# Calculated shear modulus, formation energy and density of crystals that contain hafnium

What follows is a set of 14 crystals that contain hafnium, with the shear modulus, formation energy and density of each worked out by calculation with SevenNet-l3i5 in SevenNet.

```
crystal        structure  shear modulus (GPa)  formation energy (eV/atom)  density (g/cm³)
ZrHf3V2Re6          P3m1                10.04                      -0.411            14.82
ZrHfAlN3            P3m1               104.36                      -1.468             8.59
HfZnIn2O6          P-6m2                31.91                      -1.925             7.17
Hf2Si4SnPbO16       Imm2               109.12                      -2.347             6.98
ZrHfN2            P4/nmm               121.01                      -1.757            10.32
ZrHf3N2             Imma                57.86                      -1.272            11.50
HfTiSbP            P-6m2                45.78                      -0.969             8.08
ZrHfSe4           P2_1/m                25.74                      -1.264             6.93
Hf3SiGe2N8          C2/m                69.69                      -0.820             8.41
HfTiNbVSi8          Amm2                60.95                      -0.501             5.57
Hf3TiO8             Immm                95.46                      -3.387             8.06
HfNbPb2O6            R3m                51.45                      -2.223             9.09
HfTiSi2Ge2            C2                64.37                      -0.460             7.33
Hf2AlC3            P-3m1               117.98                      -0.434             9.80
```

No crystal in the table has a shear modulus above that of ZrHfN2, which comes to 121.01 GPa, and none falls below that of ZrHf3V2Re6, at 10.04 GPa. As far as this table goes, the shear modulus and the formation energy seem to be unrelated.

These results do not reveal whether each crystal can be produced in practice. A few of them exist only on paper.